## Selected crystals that contain tellurium: calculated density and mean nearest-neighbour distance

This table contains calculated density and mean nearest-neighbour distance for 8 crystals that contain tellurium. Method: bond-order. Code: LAMMPS 22 Jul 2025. Mean atomic mass: computed from the formula, independent of the calculations.

```
crystal	mean atomic mass (u)	density (g/cm³)	mean nearest-neighbour distance (Å)
Cd4TeSe3 (P6_3mc)	102	5.811	2.643
Zn2CdTe3 (I-4m2)	104	5.879	2.650
Cd2TeSe (C222)	108	5.850	2.670
Cd2TeSe (Pmc2_1)	108	5.844	2.666
Cd3Te2Se (Cm)	112	5.859	2.708
ZnCd2Te3 (Cc)	112	5.883	2.684
ZnCd2Te3 (Imm2)	112	5.881	2.686
ZnCd3Te4 (P-43m)	114	5.874	2.705
```

Crystals with a higher mean atomic mass tend to have a larger mean nearest-neighbour distance. Counter to this, ZnCd3Te4 combines a higher mean atomic mass than Cd3Te2Se (114 u against 112 u) with a smaller mean nearest-neighbour distance (2.705 Å against 2.708 Å). Cd3Te2Se has the largest mean nearest-neighbour distance in the table, 2.708 Å. The smallest is that of Cd4TeSe3, 2.643 Å.